In this exercise we look at 8 crystals that contain fluorine. For each one, the density, maximum zone-centre phonon frequency without LO shift and minimum optical phonon frequency were calculated with PBE, using Quantum ESPRESSO.

| crystal | structure | density (g/cm³) | max. phonon at Γ, no LO shift (cm⁻¹) | min. optical phonon at Γ (cm⁻¹) |
|---|---|---|---|---|
| LiF | wurtzite | 2.1 | 523 | 146.38 |
| KNaF2 | R-3m | 2.6 | 274 | 124.36 |
| Ca2ClF3 | R3m | 2.7 | 358 | 94.14 |
| MgF2 | rutile | 3.0 | 488 | 92.17 |
| Sr3CaF8 | Pm-3m | 3.9 | 354 | 74.94 |
| RbF | P6_3/mmc | 3.0 | 164 | 59.89 |
| CsSbF6 | R-3 | 3.8 | 593 | 31.27 |
| BeF2 | rutile | 3.2 | 723 | -261.62 |

In most rows, the density is lower when the minimum optical phonon frequency is higher. This is a tendency rather than a strict rule. An exception appears with Sr3CaF8 and BeF2. Although Sr3CaF8 has the higher minimum optical phonon frequency (74.94 cm⁻¹ against -261.62 cm⁻¹), its density of 3.9 g/cm³ is higher than the 3.2 g/cm³ of BeF2. Reading down the minimum optical phonon frequency column, LiF has the highest value at 146.38 cm⁻¹, and BeF2 has the lowest at -261.62 cm⁻¹.

Before going on, check the phonon frequencies for negative values. A negative value here means the frequency is imaginary, and that in turn means the structure is not stable in this form.